Calculations with revPBE in the unnamed plane-wave code supply the bulk modulus, Fermi velocity and shear modulus of 7 crystals of two elements, and the table collects the results.

```
crystal,structure,bulk modulus (GPa),mean Fermi velocity (×10⁵ m/s),shear modulus (GPa)
TaIr3,Cu3Au type,314.7,5.977,205.6
CrN,rock salt,201.7,2.137,113.0
ScIr3,Cu3Au type,234.8,3.839,110.9
TaN,rock salt,320.9,9.904,103.7
TiN,rock salt,266.9,6.871,182.4
ZrIr3,Cu3Au type,260.7,4.920,148.5
HfIr3,Cu3Au type,268.1,4.718,150.8
```

The two ends of the table in Fermi velocity are TaN, with 9.904 ×10⁵ m/s, and CrN, with 2.137 ×10⁵ m/s, the former having the highest Fermi velocity and the latter the lowest Fermi velocity. On the whole, the bulk modulus and the Fermi velocity rise together: where the bulk modulus is higher, the Fermi velocity is mostly higher too, with some exceptions. Compare TaIr3 with TiN: TaIr3 has the higher bulk modulus, 314.7 GPa against 266.9 GPa, while its Fermi velocity of 5.977 ×10⁵ m/s is lower than the 6.871 ×10⁵ m/s of TiN.